### Crystals that contain sulfur: band gaps

This page gathers band gaps for 8 crystals that contain sulfur. None of these numbers are measured. They come from r2SCAN+D3(BJ) calculations run in GPAW. We did not relax the structures with the same method. They had already been relaxed with PBE+D3(BJ). The mean atomic mass column is not computed by the method. It is fixed by the formula of each crystal. A calculated crystal is not always one that can be made. Some of the crystals here exist only on paper, and calculations like these cannot settle the question.

\begin{tabular}{lrr}
\hline
crystal & mean atomic mass (u) & band gap (eV) \\
\hline
GaCuTeS (Pm) & 73.2 & 0.00 \\
Bi4Sb4Te5Se6S (Pm) & 123.3 & 0.41 \\
Ga8Te3Se3S2 (Pm) & 77.6 & 0.89 \\
Ga3InSe3S (P3m1) & 74.1 & 1.15 \\
SeS (C2) & 55.5 & 1.22 \\
Al8Se5S3 (P3m1) & 44.2 & 1.56 \\
SiSeS (Ima2) & 46.4 & 2.36 \\
ZnGa2S4 (P-42m) & 47.6 & 2.60 \\
\hline
\end{tabular}

The largest band gap in the table belongs to ZnGa2S4 (2.60 eV). The smallest band gap belongs to GaCuTeS (0.00 eV). If you compare pairs of crystals, the one with the larger band gap mostly has the lower mean atomic mass.

The tendency does not hold for Ga8Te3Se3S2 and GaCuTeS. The band gap of Ga8Te3Se3S2 is 0.89 eV and that of GaCuTeS is 0.00 eV, but the mean atomic mass of Ga8Te3Se3S2 (77.6 u) is higher than that of GaCuTeS (73.2 u). Crystals that contain tellurium (3 of them) have a mean band gap of 0.43 eV, whereas the other crystals average 1.78 eV.